### Effective electron mass and minimum direct gap of crystals of three elements

For 9 crystals of three elements, the effective electron mass and minimum direct gap were calculated with r2SCAN+rVV10 using VASP and are given below. Prior to these calculations, the structures were relaxed with HSE06+D3. The column of mean atomic mass is taken from the formulae and does not depend on the calculations.

| crystal | mean atomic mass (u) | electron mass (mₑ) | minimum direct gap (eV) |
|---|---|---|---|
| AlSbBr6 (C2/m) | 78.52 | 2.286 | 3.2 |
| YSiTe3 (P-31m) | 99.96 | 0.442 | 1.3 |
| AlSbI6 (C2/m) | 113.77 | 1.196 | 2.4 |
| H7C11N (P2_1/c) | 8.06 | 1.564 | 2.3 |
| P2Te2S (R-3m) | 69.84 | 0.099 | 0.8 |
| ScSiTe3 (P-31m) | 91.17 | 0.520 | 1.2 |
| In2TeSe (P-3m1) | 109.05 | 0.108 | 0.6 |
| AlSbCl6 (C2/m) | 45.18 | 5.225 | 4.0 |
| HgH6C2 (P2_1/c) | 25.63 | 0.942 | 4.6 |

With 4.6 eV, the minimum direct gap of HgH6C2 is the largest in the table. That of In2TeSe, 0.6 eV, is the smallest. Crystals with a larger minimum direct gap tend to have a larger effective electron mass as well. One departure is seen for HgH6C2, whose minimum direct gap of 4.6 eV is larger than the 3.2 eV of AlSbBr6, while its effective electron mass of 0.942 mₑ is smaller than the 2.286 mₑ of AlSbBr6. A steady fall of the minimum direct gap is found along the series AlSbCl6 4.0 eV, AlSbBr6 3.2 eV, AlSbI6 2.4 eV, where only one element changes down a group. For the 4 crystals that contain tellurium, the mean minimum direct gap amounts to 1.0 eV. For all others it is 3.3 eV.